**Table of change in volume per atom, distance to the site's neighbours and density of states near the Fermi level for point defects in crystals that contain platinum**

Each row gives the change in volume per atom, distance to the site's neighbours and density of states near the Fermi level of one of 7 point defects in crystals that contain platinum, as calculated with PBEsol in VASP.

| crystal | crystal structure | defect | change in volume (%) | mean distance to neighbours (Å) | DOS within 0.4 eV of the Fermi level (states/eV per atom) |
|---|---|---|---|---|---|
| Al3Ni2Pt | Cmmm | 16.7% Ga | 0.176 | 2.7169 | 0.4 |
| Fe2Co3Pt3 | P-4m2 | 25% Cu | 0.115 | 2.5777 | 1.0 |
| CaScPt4 | F-43m | Ti-doped, cell of 24 atoms | -1.740 | 3.0953 | 0.7 |
| Ni3PtSi4 | Pm | 8.33% Au | 2.247 | 2.6305 | 0.3 |
| Pt2Si | I4/mmm | Al-doped, cell of 24 atoms | 0.267 | 2.5015 | 0.3 |
| CoNi2PtSi4 | Pm | 12.5% Ga | 1.188 | 2.5169 | 0.3 |
| PdPtSi2 | Pmc2_1 | 25% Ge | 2.339 | 2.6384 | 0.3 |

As a rule, a higher density of states near the Fermi level goes with a smaller change in volume per atom, though not in every case. Fe2Co3Pt3 with 25% Cu goes against this: its density of states near the Fermi level is higher than that of Ti-doped CaScPt4 (1.0 states/eV per atom against 0.7 states/eV per atom), yet its change in volume per atom is larger (0.115 % against -1.740 %). Change in volume per atom ranges from -1.740 % for Ti-doped CaScPt4 to 2.339 % for PdPtSi2 with 25% Ge.